Crystals of space group Imm2: transverse speed of sound and maximum zone-centre phonon frequency without LO shift

Below are 12 crystals of space group Imm2. For each, transverse speed of sound and maximum zone-centre phonon frequency without LO shift were calculated with PET-OMat-S, using UPET 0.3.1.

```
crystal     transverse speed of sound (km/s)  max. phonon at Γ, no LO shift (cm⁻¹)
NaLiAu2Ge2                               1.6                                235.03
NiPdIrSi6                                1.9                                383.46
GaIn2Sb3                                 1.9                                191.01
In3Sb2P                                  2.1                                285.19
In3SbAsP                                 2.1                                269.03
GaIn4As2P3                               2.5                                315.41
CoCuRu                                   2.9                                258.08
ScGaInN3                                 3.2                                616.34
Hf3VN4                                   3.4                                659.74
AlGa4AsP4                                3.5                                426.18
HfTaNbC3                                 3.9                                631.35
Al2GaAsN2                                4.0                                647.69
```

The transverse speed of sound is highest for Al2GaAsN2 (4.0 km/s) and lowest for NaLiAu2Ge2 (1.6 km/s). Where the transverse speed of sound is higher, the maximum zone-centre phonon frequency without LO shift is mostly higher too. CoCuRu and NiPdIrSi6 break the trend. The transverse speed of sound is higher for CoCuRu (2.9 km/s) than for NiPdIrSi6 (1.9 km/s). The maximum zone-centre phonon frequency without LO shift is lower for CoCuRu (258.08 cm⁻¹) than for NiPdIrSi6 (383.46 cm⁻¹). HfTaNbC3 and Hf3VN4 likewise do not follow the tendency. For HfTaNbC3, the transverse speed of sound is 3.9 km/s. For Hf3VN4, it is 3.4 km/s. The maximum zone-centre phonon frequency without LO shift is 631.35 cm⁻¹ for HfTaNbC3 and 659.74 cm⁻¹ for Hf3VN4. So HfTaNbC3 has the higher transverse speed of sound, but its maximum zone-centre phonon frequency without LO shift is lower. For the 3 crystals that contain nitrogen, the transverse speed of sound averages 3.5 km/s. For the remaining crystals it averages 2.5 km/s.